Calculated density of states near the Fermi level and maximum atomic spin moment for crystals that contain iron

With PBEsol in CP2K 2026.2, the density of states near the Fermi level and maximum atomic spin moment were calculated for 10 crystals that contain iron. The results are listed in the table. For the structures, an earlier relaxation with PBE was used. The column of mean atomic mass comes from the formula, not from the calculations.

```
crystal    structure  DOS within 0.2 eV of the Fermi level (states/eV per atom)  mean atomic mass (u)  max. spin moment of an atom (μB)
FeBC          P6_3mc                                                      0.359                 26.22                              2.63
MnFeO2      I4_1/amd                                                      0.586                 35.70                              4.69
CrFeBP        Pmn2_1                                                      1.330                 37.41                              0.00
ScFe2CuS4     P4/mmm                                                      0.582                 43.55                              2.26
FeSiGe          Ima2                                                      0.419                 52.19                              1.26
Fe7Co           P2/m                                                      0.722                 56.23                              2.51
Fe5Ni3          Cmmm                                                      0.776                 56.91                              2.81
MnFeNiPd        Pmmm                                                      0.966                 68.97                              3.80
Fe5Mo3         Im-3m                                                      1.032                 70.88                              2.50
Fe5Pt3          Cmmm                                                      0.891                108.06                              2.97
```

Between maximum atomic spin moment and mean atomic mass, no clear connection appears in this table. The maximum atomic spin moment ranges from 0.00 μB for CrFeBP to 4.69 μB for MnFeO2.